Computed density of states near the Fermi level, defect formation energy and outward shift of the neighbours of selected molybdenum vacancies in crystals that contain selenium

The table below lists the density of states near the Fermi level, defect formation energy and outward shift of the neighbours of 9 molybdenum vacancies in crystals that contain selenium, calculated with PBE+D3(BJ) in VASP 6.6.1.

```json
[
  {"crystal": "TiMoSe4", "crystal structure": "P-6m2", "defect": "Mo vacancy, cell of 23 atoms", "DOS within 0.4 eV of the Fermi level (states/eV per atom)": 0.6, "defect formation energy (eV)": 5.25, "mean outward shift of neighbours (Å)": -0.02},
  {"crystal": "NbMo3Se8", "crystal structure": "Pmm2", "defect": "Mo vacancy (site 3 of 3), cell of 23 atoms", "DOS within 0.4 eV of the Fermi level (states/eV per atom)": 0.6, "defect formation energy (eV)": 5.25, "mean outward shift of neighbours (Å)": -0.04},
  {"crystal": "TaMoSe4", "crystal structure": "P-6m2", "defect": "Mo vacancy, −0.75% biaxial strain in the (0001) plane, cell of 23 atoms", "DOS within 0.4 eV of the Fermi level (states/eV per atom)": 0.7, "defect formation energy (eV)": 5.27, "mean outward shift of neighbours (Å)": -0.03},
  {"crystal": "NbMoSe2S2", "crystal structure": "P3m1", "defect": "Mo vacancy, cell of 23 atoms", "DOS within 0.4 eV of the Fermi level (states/eV per atom)": 0.6, "defect formation energy (eV)": 5.47, "mean outward shift of neighbours (Å)": 0.03},
  {"crystal": "TaWMo2Se8", "crystal structure": "P-6m2", "defect": "Mo vacancy, cell of 35 atoms", "DOS within 0.4 eV of the Fermi level (states/eV per atom)": 0.5, "defect formation energy (eV)": 5.48, "mean outward shift of neighbours (Å)": -0.01},
  {"crystal": "TiWMo2Se8", "crystal structure": "P-6m2", "defect": "Mo vacancy, cell of 35 atoms", "DOS within 0.4 eV of the Fermi level (states/eV per atom)": 0.4, "defect formation energy (eV)": 5.50, "mean outward shift of neighbours (Å)": -0.01},
  {"crystal": "TiMoSe2S2", "crystal structure": "P3m1", "defect": "Mo vacancy (next to 3 S and 3 Se), cell of 35 atoms", "DOS within 0.4 eV of the Fermi level (states/eV per atom)": 0.5, "defect formation energy (eV)": 5.69, "mean outward shift of neighbours (Å)": 0.03},
  {"crystal": "TaMo3Se2S6", "crystal structure": "P3m1", "defect": "Mo vacancy (site 3 of 3), cell of 35 atoms", "DOS within 0.4 eV of the Fermi level (states/eV per atom)": 0.4, "defect formation energy (eV)": 6.76, "mean outward shift of neighbours (Å)": 0.11},
  {"crystal": "VMoSe2S2", "crystal structure": "P-6m2", "defect": "Mo vacancy, cell of 23 atoms", "DOS within 0.4 eV of the Fermi level (states/eV per atom)": 0.6, "defect formation energy (eV)": 6.86, "mean outward shift of neighbours (Å)": 0.02}
]
```

The 4 crystals that contain sulfur have a mean defect formation energy of 6.20 eV, and the others one of 5.35 eV. Taken as a whole, the table shows a tendency for the outward shift of the neighbours to be larger in crystals whose defect formation energy is higher. The Mo vacancy in TiWMo2Se8 goes against this trend. Its defect formation energy is higher than that of the Mo vacancy in NbMoSe2S2, 5.50 eV against 5.47 eV. Yet its outward shift of the neighbours is smaller, -0.01 Å against 0.03 Å.

All defects here are neutral. Their energies refer to atoms exchanged with the pure elements.